Density and band gap for a set of crystals that contain tellurium

The following table gathers 7 crystals that contain tellurium, together with their density and band gap as calculated at the PBE level in the unnamed plane-wave code. The column with the mean atomic mass is derived from the formula and does not come from the calculations. Keep in mind that PBE usually gives band gaps smaller than those found in measurements.

| crystal | mean atomic mass (u) | density (g/cm³) | band gap (eV) |
|---|---|---|---|
| Pb3Te2Se (I4/mmm) | 159 | 7.846 | 0.5 |
| BaTe (P-6m2) | 132 | 5.000 | 1.5 |
| MgCd5Te6 (P3m1) | 113 | 5.205 | 0.8 |
| WTe3Cl2 (P4/mmm) | 106 | 3.694 | 0.0 |
| Sn3Te2O (P6/mmm) | 105 | 5.496 | 0.0 |
| BeTe2 (Ibam) | 88 | 5.607 | 0.2 |
| ScGaTeSe2 (P-6m2) | 80 | 5.193 | 0.0 |

On the whole, the band gap rises along with the mean atomic mass: where the mean atomic mass is higher, the band gap is usually larger too. You can see an exception in WTe3Cl2 and BeTe2: WTe3Cl2 has the higher mean atomic mass of the two, 106 u compared with 88 u, and still its band gap (0.0 eV) is smaller than that of BeTe2 (0.2 eV).